## Density of states near the Fermi level and degree of spin polarisation near the Fermi level of crystals of space group R-3m that contain sulfur

The table lists 6 crystals of space group R-3m that contain sulfur. For each, it gives the density of states near the Fermi level and degree of spin polarisation near the Fermi level. All values were calculated with LDA in FLEUR. The structures came from an earlier relaxation. That relaxation used PBE.

```
crystal,DOS within 0.2 eV of the Fermi level (states/eV per atom),degree of spin polarisation (%)
MnCuS2,0.5,28
NaVS2,1.1,96
LiDyS2,3.6,100
DyAgS2,3.6,100
NaDyS2,3.7,100
KDyS2,3.7,100
```

The degree of spin polarisation near the Fermi level tends to follow the density of states near the Fermi level. Crystals whose density of states near the Fermi level is higher mostly have a degree of spin polarisation near the Fermi level that is higher.